Using CP2K with LDA, we computed the density of states near the Fermi level, energy above the bulk and mean nearest-neighbour distance of 14 sheets that contain selenium, and the table reports the results.

```
crystal              form  DOS within 0.2 eV of the Fermi level (states/eV per atom)  energy above the bulk (J/m²)  mean nearest-neighbour distance (Å)
GaSb3Te2Se4      2 layers                                                       0.10                         0.275                                2.758
Bi3Se4           2 layers                                                       0.37                         0.295                                2.887
MnPSe3       single layer                                                       0.41                         0.187                                2.292
NiSe             2 layers                                                       1.11                         0.605                                2.319
CuSe         single layer                                                       0.39                         0.254                                2.388
TiSe2            5 layers                                                       0.31                         0.335                                2.515
Mo2Te3Se     single layer                                                       0.29                         0.241                                2.646
TiSeS            4 layers                                                       0.25                         0.310                                2.422
ZrTeSe           3 layers                                                       0.24                         0.245                                2.723
Sc2Te2Se     single layer                                                       0.11                         0.270                                2.783
ZrSnSe4      single layer                                                       0.21                         0.221                                2.665
CoMoSe2S2        2 layers                                                       0.71                         0.398                                2.302
TiTeSe           3 layers                                                       0.40                         0.278                                2.582
TiSnSe4          2 layers                                                       0.23                         0.233                                2.557
```

The density of states near the Fermi level ranges from 0.10 states/eV per atom for GaSb3Te2Se4 to 1.11 states/eV per atom for NiSe. The mean nearest-neighbour distance and the density of states near the Fermi level broadly move in opposite directions: a larger mean nearest-neighbour distance usually goes with a lower density of states near the Fermi level. Bi3Se4 runs against this trend. Its mean nearest-neighbour distance is larger than that of TiSnSe4 (2.887 Å against 2.557 Å), yet its density of states near the Fermi level is higher (0.37 states/eV per atom against 0.23 states/eV per atom).